**Computed maximum gap near the Fermi level, defect formation energy and outward shift of the neighbours in chlorine vacancies in crystals that contain chlorine**

We calculated the maximum gap near the Fermi level, defect formation energy and outward shift of the neighbours of 6 chlorine vacancies in crystals that contain chlorine with PBEsol in the unnamed code and give the results in the table.

| crystal | crystal structure | defect | max. gap near the Fermi level (eV) | defect formation energy (eV) | mean outward shift of neighbours (Å) |
|---|---|---|---|---|---|
| KClO3 | R3m | Cl vacancy, cell of 44 atoms | 2.626 | 1.57 | -0.43 |
| InCl | Cmcm | Cl vacancy, cell of 23 atoms | 0.694 | 1.21 | -0.24 |
| PbCl2 | Pnma | Cl vacancy (3-fold site), cell of 23 atoms | 2.444 | 3.19 | -0.10 |
| PbClF | Pmmn | Cl vacancy, −2% biaxial strain in the (100) plane, cell of 23 atoms | 2.971 | 3.51 | -0.01 |
| K2BrCl | P4/mmm | Cl vacancy, cell of 31 atoms | 3.887 | 4.40 | 0.08 |
| K3I2Cl | C2/m | Cl vacancy, +2.4% biaxial strain in the (11-20) plane, cell of 23 atoms | 2.723 | 4.35 | 0.09 |

Sorting by defect formation energy roughly sorts by maximum gap near the Fermi level as well, in the same direction. This does not hold for the Cl vacancy in PbCl2 against the Cl vacancy in KClO3. With 3.19 eV its defect formation energy is higher than the 1.57 eV of the Cl vacancy in KClO3, but its maximum gap near the Fermi level is smaller: 2.444 eV compared with 2.626 eV. Split by whether they contain potassium, the crystals give mean maximum gaps near the Fermi level of 3.079 eV (the 3 that do) and 2.036 eV (the rest). All defects here are neutral. Their energies refer to atoms exchanged with the pure elements.